# A comparison of formation energy and density of states near the Fermi level among crystals of space group C2/m

The following table summarises calculated formation energy and density of states near the Fermi level for 9 crystals of space group C2/m, obtained with PBEsol in SIESTA. The mean atomic mass listed in the table is obtained from the formula, not from the calculations.

```
crystal,formation energy (eV/atom),DOS within 0.2 eV of the Fermi level (states/eV per atom),mean atomic mass (u)
Zr4CN3,-1.915,0.29,52.37
LaCoP3,-0.464,0.65,58.15
Ag2SnPbS4,-0.412,0.22,83.74
Ni3Sn4,-0.213,0.41,92.99
ZrMnAu,-0.144,0.79,114.38
WMo6,-0.005,0.57,108.51
W3Mo2,-0.001,0.53,148.68
W4Mo,0.000,0.48,166.26
CoPd5,0.027,1.26,98.51
```

The mean atomic mass and the formation energy broadly rise together. Where the mean atomic mass is higher, the formation energy is usually higher too. Comparing ZrMnAu with CoPd5 shows a departure from the tendency: ZrMnAu has the higher mean atomic mass (114.38 u versus 98.51 u) but the lower formation energy (−0.144 eV/atom versus 0.027 eV/atom). The two ends of the range in formation energy are marked by CoPd5, with 0.027 eV/atom, and by Zr4CN3, with −1.915 eV/atom.